## Crystals that contain niobium compared by c-axis Drude plasma energy, product of resistivity and mean free path, maximum zone-centre phonon frequency without LO shift and elastic constant C44

For 13 crystals that contain niobium, the table gives c-axis Drude plasma energy, product of resistivity and mean free path, maximum zone-centre phonon frequency without LO shift and elastic constant C44. The values come from r2SCAN calculations that I run in the unnamed code.

```
crystal	structure	c-axis Drude plasma energy (eV)	resistivity × mean free path (×10⁻¹⁶ Ω m²)	max. phonon at Γ, no LO shift (cm⁻¹)	C44 (GPa)
TaNb	P4/nmm	8.3	4.551	212	36.6
TaNbW2	P4/mmm	8.1	6.448	240	58.8
Nb3W	P4/mmm	8.1	5.102	237	23.0
Ta2Nb	CdI2 type	6.9	5.749	166	61.7
HfNb2CN2	P-3m1	6.1	8.180	655	197.2
HfNbB2	R-3m	6.1	9.644	626	161.3
Ti2NbC2N	I4mm	5.2	9.253	656	191.4
HfNbN	P4/nmm	4.3	12.438	527	117.4
TiNbMoC2	R3m	4.2	15.013	627	105.3
ZrNbMoC2	R3m	3.9	17.976	621	99.8
TaNbMoP3	P3m1	3.2	18.989	410	188.9
Ta2NbN3	P-6	3.2	35.150	682	194.1
NbVCS	R3m	2.3	11.494	652	96.0
```

On the whole, the maximum zone-centre phonon frequency without LO shift rises with the elastic constant C44: where the elastic constant C44 is higher, the maximum zone-centre phonon frequency without LO shift tends to be higher too. TaNbMoP3 and NbVCS go against this: TaNbMoP3 has the higher elastic constant C44 (188.9 GPa against 96.0 GPa), yet its maximum zone-centre phonon frequency without LO shift is lower, 410 cm⁻¹ against 652 cm⁻¹. Of the crystals in the table, 4 contain nitrogen. Their mean elastic constant C44 is 175.0 GPa, against 92.4 GPa for the others.